This table collects calculated values of minimum direct gaps for 14 crystals that contain zinc. The calculations used rSCAN as implemented in GPAW 26.7.0. The crystal structures had been relaxed beforehand with a different method, PBEsol. Unlike the other columns, the mean atomic mass requires no calculation beyond the formula.

| crystal | minimum direct gap (eV) | mean atomic mass (u) |
|---|---|---|
| Zn3CdTe4 (Pm) | 1.6 | 102.37 |
| Zn4Te3S (P-43m) | 1.6 | 84.55 |
| ZnO (wurtzite) | 1.2 | 40.69 |
| ZnSe (wurtzite) | 2.0 | 72.18 |
| ZnSnAs2 (I-42d) | 0.3 | 83.48 |
| Zn3CdSe4 (Pm) | 1.6 | 78.05 |
| Zn3CdO4 (Pm) | 0.7 | 46.57 |
| Mg3ZnS4 (Pm-3m) | 0.9 | 33.32 |
| ZnHg2SeS2 (I-4m2) | 0.3 | 101.61 |
| MgZnCdO3 (P3m1) | 1.7 | 41.68 |
| Zn3CdS4 (Pm) | 2.3 | 54.60 |
| ZnGa4CdO8 (F-43m) | 2.6 | 41.76 |
| Li2ZnCdP2 (R3m) | 1.5 | 42.27 |
| ZnAl2Se4 (spinel) | 2.2 | 62.18 |

The minimum direct gap and the mean atomic mass show no clear relation in this table.